The following table gives the band gaps of 6 crystals of space group P4/mmm. The values are results of PW91 calculations carried out in GPAW. Geometries were taken from a prior relaxation with PBEsol. Unlike the other quantities, the mean atomic mass requires no calculation beyond the formula.

```
crystal,band gap (eV),mean atomic mass (u)
ZrSnPb2O6,2.4,72.03
TiSnPb2O6,1.8,67.70
SrCaMo2O6,0.0,41.56
Al4CoCu,0.0,38.40
BaSrO2,2.2,64.24
HfSnPb2O6,2.5,80.76
```

- Sorting the table by band gap shows the mean atomic mass increasing for the most part.
- The tendency fails for BaSrO2 relative to TiSnPb2O6: the band gap is larger for BaSrO2 (2.2 eV, as against 1.8 eV), whereas the mean atomic mass is lower (64.24 u, as against 67.70 u).
- Each step down the group gives a higher value of band gap: TiSnPb2O6 1.8 eV, ZrSnPb2O6 2.4 eV, HfSnPb2O6 2.5 eV.
- Averaged over the 3 crystals that contain lead, the band gap is 2.2 eV, against 0.7 eV for the others.